### Calculated gap between filled and empty levels and maximum atomic spin moment of point defects in crystals that contain silicon

This entry collects the gap between filled and empty levels and maximum atomic spin moment of 6 point defects in crystals that contain silicon. The values are results of r2SCAN0 calculations performed with VASP. All structures used here were first relaxed with r2SCAN.

| crystal | crystal structure | defect | gap between filled and empty levels (eV) | max. spin moment of an atom (μB) |
|---|---|---|---|---|
| SiGe2Sn3N8 | Pm | 16.7% V | 3.08 | 1.0 |
| Si3Ge2SnN8 | C2 | Ge vacancy, cell of 27 atoms | 2.81 | 0.6 |
| SiS2 | I-42d | Li-doped, cell of 24 atoms | 2.75 | 0.4 |
| Mg2SiGeN4 | Pc | 12.5% S | 1.30 | 0.1 |
| Zn4Si3GeN8 | P1 | Zn vacancy (site 1 of 4), cell of 31 atoms | 1.93 | 0.6 |
| HfSiO4 | I4_1/amd | Na-doped, cell of 36 atoms | 0.00 | 0.5 |

- The maximum atomic spin moment ranges from 0.1 μB for Mg2SiGeN4 with 12.5% S to 1.0 μB for SiGe2Sn3N8 with 16.7% V.
- As a rule, the gap between filled and empty levels and the maximum atomic spin moment rise together in this table, although individual crystals may depart from this.
- An exception is found in Li-doped SiS2 and the Zn vacancy in Zn4Si3GeN8. The gap between filled and empty levels of Li-doped SiS2 is larger (2.75 eV against 1.93 eV), but its maximum atomic spin moment, at 0.4 μB, is smaller than that of the Zn vacancy in Zn4Si3GeN8, at 0.6 μB.